Calculated density and volume per atom of crystals that contain indium

With the unnamed code, the density and volume per atom were computed at the PBEsol level for 12 crystals that contain indium, which are collected in the following table. The column for the mean atomic mass is derived from the chemical formula of each crystal.

| crystal | structure | density (g/cm³) | volume per atom (Å³) | mean atomic mass (u) |
|---|---|---|---|---|
| In2Ge2O7 | C2/m | 5.649 | 13.0 | 44 |
| Y7ScIn4N12 | I4/mmm | 6.605 | 13.6 | 54 |
| GaIn2N3 | Imm2 | 6.747 | 14.0 | 57 |
| Ba2TaInO6 | Fm-3m | 7.825 | 14.1 | 67 |
| InCu2Ag | F-43m | 9.592 | 15.1 | 87 |
| Al4Ga3In | Pm | 4.985 | 18.0 | 54 |
| In3CuAg | P3m1 | 8.302 | 20.6 | 103 |
| AlGa10InAs2P10 | P1 | 4.255 | 21.1 | 54 |
| Zn2In3Cd3 | P1 | 7.930 | 21.3 | 102 |
| Ga4InAuSe8 | F-43m | 6.322 | 22.9 | 87 |
| Ga3InAs4 | P3m1 | 5.386 | 24.0 | 78 |
| Ga2InCuTe4 | I-42m | 5.611 | 30.6 | 104 |

The volume per atom ranges from 13.0 Å³ for In2Ge2O7 to 30.6 Å³ for Ga2InCuTe4. For most crystals in the table, a larger volume per atom is accompanied by a higher mean atomic mass. Against this tendency, the mean atomic mass of Ga3InAs4 (78 u) is lower than that of In3CuAg (103 u), even though the volume per atom of Ga3InAs4 (24.0 Å³) is larger than that of In3CuAg (20.6 Å³). Although the volume per atom is almost equal for AlGa10InAs2P10 and Zn2In3Cd3, at 21.1 Å³ and 21.3 Å³, the mean atomic mass differs markedly: 54 u for AlGa10InAs2P10 against 102 u for Zn2In3Cd3.